This table covers shear modulus, formation energy and band gap for 11 crystals that contain sodium. The numbers come from calculations. They were run in CP2K with PBE.

```
crystal,structure,shear modulus (GPa),formation energy (eV/atom),band gap (eV)
Na3AuO,Pm-3m,20.27,-0.823,0.99
NaInF4,R-3m,22.91,-2.557,3.86
CsNaCl2,R-3m,7.69,-1.891,4.50
Na4NbSbAs4,I222,8.28,-0.329,1.23
NaScF4,R-3m,28.86,-3.510,6.09
CsNaPb2F6,R3,10.61,-2.477,3.72
NaSbS2,R-3m,27.17,-0.652,0.90
NaYF4,R-3m,29.94,-3.651,6.75
NaLaTi2O6,P4/mmm,95.54,-3.026,1.87
KNaTa2O6,P4/mmm,118.89,-2.730,2.18
NaSnSb,P4/nmm,2.54,-0.124,0.00
```

Among these crystals, KNaTa2O6 has the highest shear modulus. NaSnSb has the lowest one. The formation energy and the shear modulus tend to move in opposite directions. A higher formation energy usually comes with a lower shear modulus.

Not every pair fits. NaSbS2 has the higher formation energy, −0.652 eV/atom compared with −2.477 eV/atom for CsNaPb2F6. Its shear modulus, 27.17 GPa, is higher than the 10.61 GPa of CsNaPb2F6. Consider the crystals that contain oxygen. There are 3 of them. On average their shear modulus is 78.23 GPa, against 17.25 GPa for the others.

With PBE, calculated band gaps tend to fall below measured values.